Silicon-doped crystals, computed maximum gap near the Fermi level and change in volume per atom

For 11 silicon-doped crystals, the maximum gap near the Fermi level and change in volume per atom were calculated with PBE using CP2K. The results are collected in the following table.

```
crystal     crystal structure                      defect  max. gap near the Fermi level (eV)  change in volume (%)
AlGaB2N4                 P3m1  Si-doped, cell of 32 atoms                                 3.8                -1.425
AlInCdO4                  R3m  Si-doped, cell of 28 atoms                                 0.8                 0.299
VBi2AsO8                  I-4  Si-doped, cell of 24 atoms                                 1.5                 1.600
Cs2AgBiCl6              Fm-3m  Si-doped, cell of 40 atoms                                 1.5                -2.393
YGa3N4                   P3m1  Si-doped, cell of 32 atoms                                 1.1                -0.612
AlIn2AsP2               I-4m2  Si-doped, cell of 30 atoms                                 0.6                -0.209
Sr3SbN                  Pm-3m  Si-doped, cell of 35 atoms                                 0.2                -0.821
Al2SbP                    R3m  Si-doped, cell of 28 atoms                                 0.4                -2.240
Na3AsS4                 I-43m  Si-doped, cell of 32 atoms                                 1.4                -1.182
ScAlGa2N4               P-42m  Si-doped, cell of 32 atoms                                 2.4                -0.632
PbF2                 fluorite  Si-doped, cell of 24 atoms                                 2.6                 4.196
```

The largest maximum gap near the Fermi level in the table belongs to Si-doped AlGaB2N4, at 3.8 eV. The smallest belongs to Si-doped Sr3SbN, at 0.2 eV. No clear relation between the change in volume per atom and the maximum gap near the Fermi level is apparent in this table. For the 3 entries that contain gallium, the maximum gap near the Fermi level averages 2.4 eV. The remaining entries average 1.1 eV.